**The mean nearest-neighbour distance and shear modulus of elemental crystals**

The values in the table below are the mean nearest-neighbour distance and shear modulus of 6 elemental crystals, calculated with vdW-DF2 using SIESTA 5.4.2.

| crystal | mean nearest-neighbour distance (Å) | shear modulus (GPa) |
|---|---|---|
| Ta (bcc) | 2.92 | 53.97 |
| W (bcc) | 2.80 | 134.61 |
| Li (fcc) | 3.00 | 5.79 |
| Sr (bcc) | 4.05 | 11.81 |
| Si (diamond) | 2.41 | 60.97 |
| Mg (hcp) | 3.18 | 19.25 |

The shear modulus ranges from 5.79 GPa for Li up to 134.61 GPa for W. The mean nearest-neighbour distance and the shear modulus broadly run against each other here, so that a larger mean nearest-neighbour distance usually comes with a lower shear modulus. Not every pair fits, though. W has a mean nearest-neighbour distance of 2.80 Å and Si one of 2.41 Å, so W is the one with the larger mean nearest-neighbour distance, and still its shear modulus of 134.61 GPa is higher than the 60.97 GPa of Si.